# Comparing density of states near the Fermi level and net spin moment per atom in crystals that contain strontium

This table collects calculated values for 8 crystals that contain strontium. The properties shown are density of states near the Fermi level and net spin moment per atom, and every value comes from AM05 calculations in SIESTA. Before these calculations, the crystal structures had been relaxed with PBEsol.

```
crystal    structure  DOS within 0.2 eV of the Fermi level (states/eV per atom)  net moment per atom (μB)
Sr2MnBiO6      Fm-3m                                                        0.1                      0.34
Sr2ZrRuO6       I4/m                                                        0.3                      0.20
Sr2VO4        I4/mmm                                                        0.3                      0.11
Sr2CdOsO6      Fm-3m                                                        0.4                      0.20
Sr2HgOsO6      Fm-3m                                                        0.4                      0.20
SrCaRu2O6       Amm2                                                        0.7                      0.00
SrRuO3        I4/mcm                                                        0.7                      0.26
BaSrRu2O6       Imm2                                                        0.8                      0.23
```

Sorting the crystals by density of states near the Fermi level does not bring any order into the net spin moment per atom. In this table, the two properties are not clearly related.